## Results for films with (10-10) faces: minimum direct gap and mean nearest-neighbour distance

For each of 11 films with (10-10) faces, the workflow calculated the minimum direct gap and mean nearest-neighbour distance with LDA, using VASP. The results are collected in the following table.

| crystal | crystal structure | film | minimum direct gap (eV) | mean nearest-neighbour distance (Å) |
|---|---|---|---|---|
| K2BrCl(10-10) | R-3m | 5.1 Å | 3.77 | 3.036 |
| AlN(10-10) | wurtzite | 21.4 Å | 2.95 | 1.855 |
| MgS(10-10) | P6_3mc | 10.3 Å | 2.48 | 2.362 |
| AlP(10-10) | wurtzite | 16.6 Å | 1.80 | 2.328 |
| Al2GaInO6(10-10) | P-3m1 | 5.4 Å | 1.76 | 1.853 |
| InSb(10-10) | wurtzite | 3.9 Å | 1.38 | 2.773 |
| GaP(10-10) | wurtzite | 9.9 Å | 1.37 | 2.294 |
| CdTe(10-10) | wurtzite | 7.9 Å | 1.33 | 2.722 |
| GaAs(10-10) | wurtzite | 10.3 Å | 0.99 | 2.397 |
| AlInS3(10-10) | P6_3/mmc | 10.2 Å | 0.95 | 2.376 |
| InN(10-10) | wurtzite | 9.1 Å | 0.31 | 2.075 |

The mean nearest-neighbour distance gives little indication of the minimum direct gap here, since the two do not follow each other in any clear way.